# Table of work function and density of states near the Fermi level for films with (001) faces

Each row is one of 16 films with (001) faces. The columns give the work function and density of states near the Fermi level. These are calculated values, obtained with LDA in SIESTA 5.4.2. Structure relaxation was done with PBEsol prior to the calculations listed here.

```
crystal	crystal structure	film	work function (eV)	DOS within 0.2 eV of the Fermi level (states/eV per atom)
CoNi2Si6(001)	Immm	17.0 Å	4.904	0.2
HfTiSi4(001)	C2/m	6.4 Å	4.779	0.4
PtSi(001)	Pnma	8.9 Å	4.883	0.4
CoPdGe2(001)	P2_1	9.7 Å	4.663	0.5
Hf2NbN3(001)	Cmcm	4.5 Å	2.776	0.5
MgAl2Cu(001)	Cmcm	7.1 Å	3.945	0.5
MgPb(001)	Pmma	5.3 Å	3.959	0.5
Ti2VC3(001)	Immm	4.5 Å	3.733	0.5
Fe2MoB4(001)	Immm	18.8 Å	4.766	0.6
Ti4NbN5(001)	Immm	7.5 Å	3.124	0.6
NbAl12(001)	Im-3	3.8 Å	4.173	0.7
CoRuSi2(001)	P2_1	4.6 Å	4.743	0.7
NbH(001)	I4/mmm	11.8 Å	3.444	0.9
TiSiGe(001)	C2/c	6.5 Å	3.993	1.0
Ir(001)	fcc	5.8 Å	5.476	1.2
Ru(001)	fcc	5.6 Å	5.004	1.7
```

In this table, the density of states near the Fermi level says little about the work function. Among these crystals, the work function of Ir(001) is largest, at 5.476 eV. The work function of Hf2NbN3(001) is smallest, at 2.776 eV.